### Computed mean nearest-neighbour distance, density and density of states at the Fermi level of crystals that contain germanium

The mean nearest-neighbour distance, density and density of states at the Fermi level shown here for 12 crystals that contain germanium were obtained by calculation, with PBEsol as the method and GPAW 26.7.0 as the program. The mean atomic mass is not a calculated result. It follows directly from the formula.

```
crystal            mean nearest-neighbour distance (Å)  density (g/cm³)  DOS at the Fermi level (states/eV per atom)  mean atomic mass (u)
GeSn (NiAs type)                                  2.87              6.8                                         0.57                    96
TaWSi2Ge2 (Cm)                                    2.65             10.7                                         0.25                    94
TiGe (P4/nmm)                                     2.56              6.3                                         0.62                    60
TiNbSi3Ge (C2)                                    2.56              5.7                                         0.26                    50
Ta3Ir3SiGe2 (P-6)                                 2.50             15.7                                         0.91                   144
SiGe2Pb (P3m1)                                    2.50              6.1                                         0.14                    95
Hf3Co3SiGe2 (P-6)                                 2.50             11.2                                         0.73                    98
Ge7Pb (P3m1)                                      2.49              6.0                                         0.15                    89
PdPtGe2 (Pmc2_1)                                  2.49             11.6                                         0.29                   112
SiGe2Sn (P3m1)                                    2.48              4.9                                         0.05                    73
Ta3Co3SiGe2 (P-6)                                 2.43             12.1                                         0.74                    99
CoNiSi2Ge2 (R-3m)                                 2.34              6.4                                         0.21                    53
```

The highest density of states at the Fermi level in the table belongs to Ta3Ir3SiGe2, at 0.91 states/eV per atom, and the lowest to SiGe2Sn, at 0.05 states/eV per atom. The density of states at the Fermi level and the density tend to move together. A higher density of states at the Fermi level usually comes with a higher density, but not in every case. The tendency does not always hold. For TiGe the density of states at the Fermi level is 0.62 states/eV per atom, for TaWSi2Ge2 it is 0.25 states/eV per atom. The density of TiGe is 6.3 g/cm³, which is lower than the 10.7 g/cm³ of TaWSi2Ge2. The mean density of states at the Fermi level is 0.63 states/eV per atom for the 3 crystals that contain tantalum and 0.34 states/eV per atom for all the others. Calculations of this kind do not show whether all of these crystals can be made, and some of them exist only on paper.